We calculated elastic constant C33, formation energy and shear modulus for 12 crystals of space group P-4m2 with SevenNet-l3i5, using SevenNet, and put the results in the table below.

| crystal | C33 (GPa) | formation energy (eV/atom) | shear modulus (GPa) |
|---|---|---|---|
| MgHgS2 | 54.49 | −0.7555 | 14.92 |
| Gd2MnFeSi2 | 105.93 | −0.6046 | 41.65 |
| La2MnCoGe2 | 90.31 | −0.5693 | 17.91 |
| TiAlAs2 | 99.71 | −0.3985 | 13.02 |
| Al2SbAs | 87.22 | −0.3023 | 22.73 |
| Ga2SbAs | 71.85 | −0.2190 | 23.36 |
| In2SbAs | 58.48 | −0.1643 | 16.13 |
| CoNi3PdPt3 | 295.43 | −0.0863 | 78.70 |
| TaSiC2 | 243.39 | −0.0115 | 45.35 |
| NbSiC2 | 235.79 | 0.0415 | 42.05 |
| Si14GeSn | 128.27 | 0.0487 | 42.86 |
| GeSnC14 | 427.38 | 1.0239 | 175.48 |

GeSnC14 has the highest elastic constant C33 here, 427.38 GPa. At the other end is MgHgS2, with 54.49 GPa. Roughly speaking, crystals with a higher shear modulus tend to have a higher elastic constant C33 too. It doesn't hold for Ga2SbAs compared with TiAlAs2. Its shear modulus is higher (23.36 GPa against 13.02 GPa), yet its elastic constant C33, at 71.85 GPa, is lower than that of TiAlAs2, at 99.71 GPa. Take the 3 crystals that contain carbon: mean elastic constant C33 302.19 GPa. The others: mean elastic constant C33 110.19 GPa.